Table of maximum atomic spin moment and formation energy for crystals of space group Fmm2

This table contains 13 crystals of space group Fmm2 with their maximum atomic spin moment and formation energy, calculated with PBE in VASP. The mean atomic mass listed for each crystal follows directly from its formula.

```
crystal	max. spin moment of an atom (μB)	formation energy (eV/atom)	mean atomic mass (u)
Mg2Mn2As	2.93	0.08	46.68
V4Co2Ni2Si3Ge	0.51	-0.40	49.66
Ba2Mn5C4	2.62	0.18	54.31
MnFeNi	2.13	0.02	56.49
CoNiCu	1.72	0.13	60.39
ScAl4Fe4Sn4	1.65	-0.02	65.47
Zr2Ti2Fe4Ge7	1.41	-0.49	67.33
Ti4Fe4Ge5Sn2	1.67	-0.29	67.69
Co3Ni2CuRh2	1.84	0.08	70.44
Nb4Mn4As7	2.15	-0.28	74.39
La6Fe6As12P5	1.56	-0.62	76.64
Sr3Co4Sb4	0.86	-0.42	89.60
Ba7Co4Ge9	0.99	-0.39	92.54
```

- Formation energy: maximum 0.18 eV/atom for Ba2Mn5C4, minimum -0.62 eV/atom for La6Fe6As12P5.
- In most cases, the higher the formation energy, the larger the maximum atomic spin moment.
- V4Co2Ni2Si3Ge departs from the tendency relative to La6Fe6As12P5: formation energy -0.40 eV/atom against -0.62 eV/atom, maximum atomic spin moment 0.51 μB against 1.56 μB. Its maximum atomic spin moment is thus smaller although its formation energy is higher.
- The 4 crystals that contain germanium have a mean formation energy of -0.39 eV/atom. For the others, the mean is -0.09 eV/atom.